# Crystals that contain nickel and their Fermi velocity and Young's modulus

Listed here are 8 crystals that contain nickel with their Fermi velocity and Young's modulus. All values were calculated with PBE in GPAW 26.7.0.

```
crystal             mean Fermi velocity (×10⁵ m/s)  Young's modulus (GPa)
NiGe (CsCl type)                              6.34                     35
Al3Ni (Cu3Au type)                            6.92                     97
LiGa2Ni (Heusler)                             9.13                    118
AlNi2W (Heusler)                              3.80                    135
NiB (CsCl type)                               5.81                    174
Al2CoNi (Heusler)                             4.19                    200
Ni3Ge (Cu3Au type)                            1.59                    228
Ni3Si (Cu3Au type)                            1.64                    274
```

There is a tendency for the Fermi velocity to be lower where the Young's modulus is higher. Compared with NiGe, LiGa2Ni has the higher Young's modulus (118 GPa against 35 GPa), but its Fermi velocity, 9.13 ×10⁵ m/s, is higher than the 6.34 ×10⁵ m/s of NiGe. Averaged over the 3 crystals that belong to the Cu3Au type, the Young's modulus is 200 GPa, compared with 132 GPa for the rest. At 274 GPa, the Young's modulus of Ni3Si is the highest in the table, while NiGe has the lowest, 35 GPa.